Calculations with HSE06 in VASP were carried out for 13 point defects in crystals that contain iodine. The resulting gap between filled and empty levels and maximum atomic spin moment are summarized in the table. The crystal structures had previously been relaxed with PBE.

```
crystal     crystal structure                                                                       defect  gap between filled and empty levels (eV)  max. spin moment of an atom (μB)
Li2ICl                   R-3m                                                  I vacancy, cell of 27 atoms                                       1.5                             0.018
AgI                     I-4m2            Se-doped, +3% biaxial strain in the (001) plane, cell of 32 atoms                                       0.3                             0.273
Rb2PtI6                 Fm-3m                                             O interstitial, cell of 37 atoms                                       0.3                             1.324
LiI                  wurtzite  Li interstitial, −1.2% biaxial strain in the (0001) plane, cell of 37 atoms                                       1.4                             0.085
TlI                    I4/mmm     Tl interstitial, +1% biaxial strain in the (001) plane, cell of 33 atoms                                       0.0                             0.091
BiTeI                       –                                                              8.33% Si, sheet                                       0.9                             0.207
RbI                 rock salt                                                  I vacancy, cell of 31 atoms                                       0.3                             0.007
CsCu2I3                  Cmcm                                    I vacancy (4-fold site), cell of 23 atoms                                       0.8                             0.073
Ca3PI3                  Pm-3m                                                  I vacancy, cell of 27 atoms                                       1.1                             0.054
PbIF                        –                                            Bi-doped, sheet, cell of 24 atoms                                       1.7                             0.612
MgI2                        –                                            Te-doped, sheet, cell of 36 atoms                                       0.9                             0.410
LiIO3                    P6_3                                                    W-doped, cell of 30 atoms                                       0.0                             0.206
Cs2SnI3Br3               Fmm2                                                                      16.7% S                                       1.4                             0.378
```

For the crystals considered here, gap between filled and empty levels and maximum atomic spin moment vary largely independently of each other. The largest maximum atomic spin moment in the table is found for the O interstitial in Rb2PtI6 (1.324 μB), and the smallest maximum atomic spin moment for the I vacancy in RbI (0.007 μB).